For this table I ran SIESTA with optB88-vdW on 8 crystals with the hcp structure and took their lattice parameter c, density and maximum zone-centre phonon frequency without LO shift from the output.

```
crystal  c (Å)  density (g/cm³)  max. phonon at Γ, no LO shift (cm⁻¹)
Fe        3.87              9.1                                 399.1
Tl        5.55             10.7                                  86.5
Ir        4.48             21.6                                 192.4
Ag        4.81             10.0                                 181.5
Mg        5.18              1.8                                 254.1
Al        4.89              2.6                                 269.3
Li        5.00              0.6                                 317.8
Cu        4.22              8.9                                 244.6
```

The spread in maximum zone-centre phonon frequency without LO shift is set by Fe, at 399.1 cm⁻¹, and Tl, at 86.5 cm⁻¹. There is a loose tendency for crystals with a higher maximum zone-centre phonon frequency without LO shift to have a lower density. One case that goes against this is Fe and Mg: Fe has the higher maximum zone-centre phonon frequency without LO shift of the two (399.1 cm⁻¹ against 254.1 cm⁻¹), yet its density of 9.1 g/cm³ is higher than the 1.8 g/cm³ of Mg.